## Calculated lattice parameter a, basal-plane product of resistivity and mean free path, Fermi velocity and c-axis Drude plasma energy of crystals of space group P4mm that contain iridium

This table summarises the lattice parameter a, basal-plane product of resistivity and mean free path, Fermi velocity and c-axis Drude plasma energy of 8 crystals of space group P4mm that contain iridium. Each value comes from an r2SCAN calculation run in the unnamed plane-wave code.

```
crystal    a (Å)  basal-plane product of resistivity and mean free path (×10⁻¹⁶ Ω m²)  mean Fermi velocity (×10⁵ m/s)  c-axis Drude plasma energy (eV)
PtRhIr2   2.7232                                                                  4.3                             5.1                            6.878
TaAlCoIr  2.8508                                                                  9.0                             4.9                            5.734
VIrRuGe   2.8585                                                                  7.5                             4.0                            5.872
AlCuIrRu  2.8753                                                                  7.8                             2.9                            3.111
IrRuSiGe  2.8968                                                                 10.6                             5.6                            5.495
TiIrRuW   3.0418                                                                  7.5                             3.0                            2.402
TiCuIrW   3.1463                                                                 11.1                             2.7                            2.786
TiIrRuGe  3.1507                                                                  9.5                             2.9                            2.266
```

Of the crystals listed, TiIrRuGe has the largest lattice parameter a (3.1507 Å) and PtRhIr2 the smallest (2.7232 Å). On the whole, the lattice parameter a tends to fall as the c-axis Drude plasma energy rises.

The tendency does not hold for VIrRuGe and TaAlCoIr. The c-axis Drude plasma energy is 5.872 eV for VIrRuGe and 5.734 eV for TaAlCoIr, while the lattice parameter a is 2.8585 Å and 2.8508 Å respectively, so the lattice parameter a of VIrRuGe is larger. Averaged over the 3 crystals that contain titanium, the lattice parameter a is 3.1129 Å. The remaining crystals average 2.8409 Å.